This section reports calculated energy above the bulk and ionisation energy for 17 sheets that contain chlorine. All values come from r2SCAN+D3(BJ) calculations carried out in VASP.

| crystal | form | energy above the bulk (J/m²) | ionisation energy (eV) |
|---|---|---|---|
| InSb2S4Cl | 2 layers | 0.5 | 6.1 |
| ZrNCl | 2 layers | 0.3 | 6.8 |
| GaTeCl | 3 layers | 0.3 | 6.8 |
| VClO | single layer | 0.3 | 5.7 |
| BeCl2 | 2 layers | 0.2 | 8.0 |
| CuCl2 | 4 layers | 0.2 | 7.1 |
| Zn3CdCl8 | 2 layers | 0.2 | 8.2 |
| MgCl2 | 4 layers | 0.2 | 8.4 |
| AlCl3 | 4 layers | 0.2 | 8.1 |
| MgCd2Cl6 | 2 layers | 0.2 | 8.3 |
| ZnCdBr2Cl2 | single layer | 0.2 | 7.6 |
| ZnGeCl6 | 2 layers | 0.2 | 8.0 |
| CdCl2 | single layer | 0.2 | 8.4 |
| ScAlCl6 | 2 layers | 0.2 | 8.4 |
| CaMg2Cl6 | single layer | 0.2 | 8.6 |
| ScCl3 | 2 layers | 0.2 | 8.5 |
| Mg3ICl5 | 2 layers | 0.2 | 7.5 |

In terms of ionisation energy, CaMg2Cl6 (8.6 eV) and VClO (5.7 eV) mark the two ends of the range. As a rule, though not without exceptions, the crystals with a higher energy above the bulk are those with a lower ionisation energy. One departure from the trend involves InSb2S4Cl and VClO. The energy above the bulk is 0.5 J/m² for InSb2S4Cl and 0.3 J/m² for VClO, whereas the ionisation energy is 6.1 eV and 5.7 eV respectively, so the ionisation energy of InSb2S4Cl is higher despite its higher energy above the bulk.